**Results for crystals of space group Cmmm that contain germanium: band gaps**

The following table holds band gaps of 12 crystals of space group Cmmm that contain germanium, as computed with LDA in GPAW. Before these calculations, another method, PBE, relaxes the crystal structures. The column of mean atomic mass comes from the chemical formula alone.

| crystal | band gap (eV) | mean atomic mass (u) |
|---|---|---|
| Ti4Si3Ge | 0.00 | 44 |
| TiGeSe4 | 0.00 | 73 |
| GeSnS2O2 | 0.00 | 48 |
| GePbO4 | 0.00 | 57 |
| WMoSi2Ge2 | 0.00 | 80 |
| GeSn3O8 | 0.47 | 46 |
| GeSnO4 | 0.50 | 43 |
| TiGeO4 | 1.09 | 31 |
| Zr2SiGeO8 | 1.10 | 34 |
| ZrGeO4 | 1.13 | 38 |
| HfGeO4 | 1.32 | 53 |
| SiGeO4 | 2.60 | 27 |

Down one group of the periodic table the band gap increases step by step: TiGeO4 1.09 eV, ZrGeO4 1.13 eV, HfGeO4 1.32 eV. We see a general tendency for a larger band gap to go with a lower mean atomic mass. Not every pair follows the pattern. For HfGeO4 and GeSnO4, the band gaps are 1.32 eV and 0.50 eV, so HfGeO4 has the larger band gap, yet the mean atomic masses are 53 u and 43 u, and the mean atomic mass of HfGeO4 is the higher one. The 9 crystals that contain oxygen have a mean band gap of 0.91 eV. The others average 0.00 eV.

Calculations with LDA usually underestimate band gaps compared with measured ones.